The table lists the distance to the site's neighbours and maximum gap near the Fermi level of 12 point defects in crystals that contain sulfur. All values were calculated with PBEsol in the unnamed code.

| crystal | crystal structure | defect | mean distance to neighbours (Å) | max. gap near the Fermi level (eV) |
|---|---|---|---|---|
| ZnS | P6_3mc | Ti-doped, cell of 32 atoms | 2.3867 | 1.96 |
| WS2 | – | Br-doped, sheet, cell of 36 atoms | 2.6468 | 1.68 |
| Sr4Te3S | Pm-3m | Ba-doped, cell of 32 atoms | 3.3130 | 1.67 |
| Ga2S3 | P6_1 | In-doped, cell of 30 atoms | 2.4675 | 1.62 |
| MoSeS | – | Cl-doped, sheet, cell of 36 atoms | 2.4796 | 1.50 |
| Li3NbS4 | P-43m | 4.17% Ga | 2.5102 | 1.41 |
| GaInS2 | – | 11.1% Ge, sheet | 2.5147 | 1.20 |
| SiS2 | – | 11.1% Ga, sheet | 2.4140 | 1.14 |
| BaYCuS3 | Cmcm | Ag-doped, cell of 36 atoms | 2.4951 | 1.07 |
| Sn4Se7S | – | Cl-doped, sheet, cell of 36 atoms | 2.8027 | 0.72 |
| Zn4Cd8Te4Se5S3 | P1 | 6.25% Au | 2.6854 | 0.48 |
| CuInS2 | I-42d | 12.5% Li | 2.3920 | 0.26 |

The maximum gap near the Fermi level spans from 0.26 eV for CuInS2 with 12.5% Li to 1.96 eV for Ti-doped ZnS. The maximum gap near the Fermi level gives no useful guide to the distance to the site's neighbours for these crystals. The maximum gap near the Fermi level hardly separates Br-doped WS2 (1.68 eV) from Ba-doped Sr4Te3S (1.67 eV). The distance to the site's neighbours does, at 2.6468 Å and 3.3130 Å.